The table lists work function and density of states near the Fermi level for 8 films with (110) faces that contain nitrogen, calculated with PBE in GPAW. The crystal structures had been relaxed with PBEsol before these calculations.

| crystal | crystal structure | film | work function (eV) | DOS within 0.2 eV of the Fermi level (states/eV per atom) |
|---|---|---|---|---|
| CeHfN2(110) | P4/mmm | 9.5 Å | 1.95 | 0.85 |
| TiMoN(110) | I4_1md | 7.4 Å | 3.48 | 0.83 |
| TiN(110) | rock salt | 4.5 Å | 3.26 | 0.54 |
| Ti2NbN3(110) | I4/mmm | 8.6 Å | 2.88 | 0.49 |
| TiNbCN(110) | P4/mmm | 8.7 Å | 3.29 | 0.40 |
| Ga2AsN(110) | C2/m | 10.2 Å | 4.36 | 0.38 |
| InB2N3(110) | – | 8 Å, In at the surface | 3.75 | 0.25 |
| InN(110) | rock salt | 11.5 Å | 4.41 | 0.17 |

Crystals with a higher density of states near the Fermi level mostly have a smaller work function. Not every pair follows this. For TiMoN(110) the density of states near the Fermi level is 0.83 states/eV per atom, for Ti2NbN3(110) it is 0.49 states/eV per atom, yet the work function of TiMoN(110), at 3.48 eV, is larger than the 2.88 eV of Ti2NbN3(110).